**Calculated maximum zone-centre phonon frequency without LO shift and density for crystals of space group P6_3/m**

For this table I ran UPET with PET-MAD-S 1.6 on 9 crystals of space group P6_3/m and took their maximum zone-centre phonon frequency without LO shift and density from the output. I added the mean atomic mass for comparison, but it comes straight from the formula rather than from the calculations.

| crystal | max. phonon at Γ, no LO shift (cm⁻¹) | density (g/cm³) | mean atomic mass (u) |
|---|---|---|---|
| Si3As3N | 833.7 | 3.74 | 46.1 |
| Ge3P4 | 415.2 | 3.41 | 48.8 |
| Si3N4 | 1044.4 | 3.20 | 20.0 |
| LaI3 | 113.5 | 5.39 | 129.9 |
| Sn3N4 | 756.0 | 5.84 | 58.9 |
| LaCl3 | 247.4 | 3.78 | 61.3 |
| Hf3Ru2 | 352.9 | 12.58 | 147.5 |
| BaMo3Te3 | 236.2 | 7.20 | 115.4 |
| LaBr3 | 159.3 | 4.98 | 94.7 |

As far as I can see, maximum zone-centre phonon frequency without LO shift tends to drop as mean atomic mass rises in this set. Hf3Ru2 and LaBr3 don't fit the trend. Although Hf3Ru2 has the higher mean atomic mass (147.5 u versus 94.7 u), its maximum zone-centre phonon frequency without LO shift is higher: 352.9 cm⁻¹ against 159.3 cm⁻¹.